We calculated the band gaps of 15 crystals of space group Amm2 that contain phosphorus with LDA, using GPAW, and collect the results in the table below. Structural relaxation had been carried out separately with r2SCAN before the properties were computed. Unlike the other columns, the mean atomic mass does not result from the calculations and is obtained from the formula alone.

| crystal | band gap (eV) | mean atomic mass (u) |
|---|---|---|
| Na6SbPTe8 | 0.000 | 81.97 |
| GaIn3P4 | 0.384 | 67.26 |
| Al2In2SbP3 | 0.438 | 62.29 |
| Al4AsP3 | 1.273 | 34.47 |
| Al2In2BiP3 | 0.000 | 73.19 |
| Ga2In2Sb3P | 0.000 | 95.67 |
| AlIn3As2P2 | 0.357 | 72.90 |
| Al2Ga2Sb3P | 0.000 | 73.71 |
| AlGa3As3P | 0.790 | 61.49 |
| AlGa2InP4 | 1.187 | 50.64 |
| Al2B2AsP3 | 0.455 | 30.43 |
| TaCr2WP4 | 0.000 | 74.08 |
| TaNb5P6 | 0.000 | 69.28 |
| Al8Sb6AsP | 0.675 | 65.77 |
| Ga4As3P | 0.576 | 66.83 |

- The mean atomic mass and the band gap are inversely correlated: where the mean atomic mass is higher, the band gap is usually smaller.
- For AlGa3As3P and Al2B2AsP3 the trend is reversed: AlGa3As3P has the higher mean atomic mass of the two (61.49 u against 30.43 u), while its band gap is larger (0.790 eV against 0.455 eV).
- A mean band gap of 0.688 eV is found for the 6 crystals that contain arsenic, and one of 0.223 eV for all others.